## Calculated mean nearest-neighbour distance and density for crystals that contain antimony

Below you'll find mean nearest-neighbour distance and density of 12 crystals that contain antimony, as calculated with PBEsol in Quantum ESPRESSO. Mean atomic mass in the table comes from the formula, not from the calculations.

```
crystal,structure,mean atomic mass (u),mean nearest-neighbour distance (Å),density (g/cm³)
Nb2FeRuSb2,P-4m2,97.71,2.5817,9.0
CoSbS,Pmn2_1,70.92,2.3145,7.1
SbF3,Fm-3m,44.69,2.4284,6.7
LaSb,rock salt,130.34,3.2252,6.5
AlIn2Sb2N,I-4m2,85.69,2.4441,5.6
GaInSbAs,Pmm2,95.31,2.5797,5.6
Y3Sc3FeSb2,Amm2,77.88,2.8493,5.5
KCdSb,P4/nmm,91.09,3.1409,4.9
Al2GaSb2As,P3m1,73.69,2.5583,4.5
AlInSbP,R3m,73.63,2.4845,4.5
RbSbF6,R-3,40.15,2.0466,4.0
K2AgSbF6,Fm-3m,42.18,2.3977,3.8
```

For RbSbF6 the mean nearest-neighbour distance is 2.0466 Å, the smallest in the set, whereas LaSb reaches 3.2252 Å, the largest. In general, a higher mean atomic mass comes with a larger mean nearest-neighbour distance in this table. Compare Nb2FeRuSb2 with KCdSb: Nb2FeRuSb2 has the higher mean atomic mass, 97.71 u against 91.09 u, while its mean nearest-neighbour distance of 2.5817 Å is smaller than the 3.1409 Å of KCdSb.